Computed Grüneisen parameter, heat capacity at 300 K and maximum zone-centre phonon frequency without LO shift for crystals of space group Pnma

Using PET-OMAD-S in UPET 0.3.1, Grüneisen parameter, heat capacity at 300 K and maximum zone-centre phonon frequency without LO shift were calculated for 10 crystals of space group Pnma, and the table gives the results.

```
crystal,Grüneisen parameter at 300 K,isobaric heat capacity at 300 K (J/(K·mol of atoms)),"max. phonon at Γ, no LO shift (cm⁻¹)"
BaH2,1.05,15.7,948
Sr2Si,1.11,24.4,248
Ba2Si,1.16,24.8,216
CaH2,1.23,13.0,1130
SrH2,1.28,14.3,1043
TlAgTe,1.32,25.1,145
Ca2Si,1.42,24.0,262
TiCu,1.75,23.8,291
ZrPdSi,1.76,22.9,357
Mg2Ge,1.77,24.2,289
```

With 1130 cm⁻¹, CaH2 has the highest maximum zone-centre phonon frequency without LO shift in the table, while TlAgTe has the lowest, 145 cm⁻¹. Crystals with a higher heat capacity at 300 K mostly have a lower maximum zone-centre phonon frequency without LO shift, though not without exceptions. Against the trend, the maximum zone-centre phonon frequency without LO shift of Mg2Ge (289 cm⁻¹) is higher than that of Ca2Si (262 cm⁻¹), even though the heat capacity at 300 K of Mg2Ge is higher, 24.2 J/(K·mol of atoms) against 24.0 J/(K·mol of atoms). In the series CaH2 1130 cm⁻¹, SrH2 1043 cm⁻¹, BaH2 948 cm⁻¹, one element is replaced by the next one down its group each time, and the maximum zone-centre phonon frequency without LO shift decreases at each step.